The table reports maximum atomic spin moment, density and degree of spin polarisation near the Fermi level for 8 crystals that contain chromium. These values were not measured but calculated, with PBE in GPAW 26.7.0.

```
crystal	structure	max. spin moment of an atom (μB)	density (g/cm³)	degree of spin polarisation (%)
TiCrPb2O6	P4/mmm	1.9	8.4	100.0
Cr2HF	P-4m2	2.5	4.8	64.6
CrAgWS4	P2/m	2.1	5.5	41.5
CrFeO3	R32	3.7	5.2	17.1
HfCrGa4	Pmmm	3.0	8.3	17.0
CrAl8W	C2/m	0.9	5.0	7.5
CrFe3O6	R3	3.7	5.2	6.2
TiCr2Sn6	C222	2.8	7.6	4.1
```

Within this set, the degree of spin polarisation near the Fermi level cannot be inferred from the density, as no clear trend connects the two. Values of the density range from 4.8 g/cm³ for Cr2HF to 8.4 g/cm³ for TiCrPb2O6. Nearly matching densities (8.4 g/cm³ and 8.3 g/cm³) are found for TiCrPb2O6 and HfCrGa4, yet their degrees of spin polarisation near the Fermi level of 100.0 % and 17.0 % are clearly distinct.